**Density, shear modulus and elastic constant C44 in crystals that contain tellurium**

The table lists density, shear modulus and elastic constant C44 for 13 crystals that contain tellurium. All values were calculated with PBEsol in VASP 6.6.1.

\begin{tabular}{lrrr}
\hline
crystal & density (g/cm³) & shear modulus (GPa) & C44 (GPa) \\
\hline
NaZnCuTe2 (P-4m2) & 5.410 & 10.7 & 4 \\
HgTe (wurtzite) & 7.866 & 13.7 & 11 \\
CdTe (R3m) & 5.821 & 13.9 & 12 \\
Cd5Te4Se (R3m) & 5.798 & 14.0 & 12 \\
Cd4Te2SeS (R3m) & 5.605 & 14.5 & 13 \\
PdPtTe2 (P-3m1) & 10.893 & 22.5 & 19 \\
Cd2HgTe3 (I-4m2) & 6.510 & 14.0 & 20 \\
Cd5Te4Se (I-4m2) & 5.801 & 14.3 & 20 \\
Hg2TeS (I-42d) & 7.835 & 14.6 & 23 \\
TlCuTe2 (P-4m2) & 7.069 & 16.2 & 23 \\
Zn3TeSe2 (P-3m1) & 6.748 & 34.4 & 38 \\
Mg3TeSe2 (P-3m1) & 4.505 & 39.5 & 41 \\
TiOsTe (half-Heusler) & 10.677 & 64.4 & 66 \\
\hline
\end{tabular}

Crystals with a higher elastic constant C44 mostly have a higher shear modulus as well. The trend is not strict. Not every crystal fits. Cd2HgTe3 has a higher elastic constant C44 than Cd4Te2SeS (20 GPa against 13 GPa), but a lower shear modulus (14.0 GPa against 14.5 GPa). Compare the two ends. TiOsTe shows the highest shear modulus, 64.4 GPa. NaZnCuTe2 shows the lowest shear modulus, 10.7 GPa.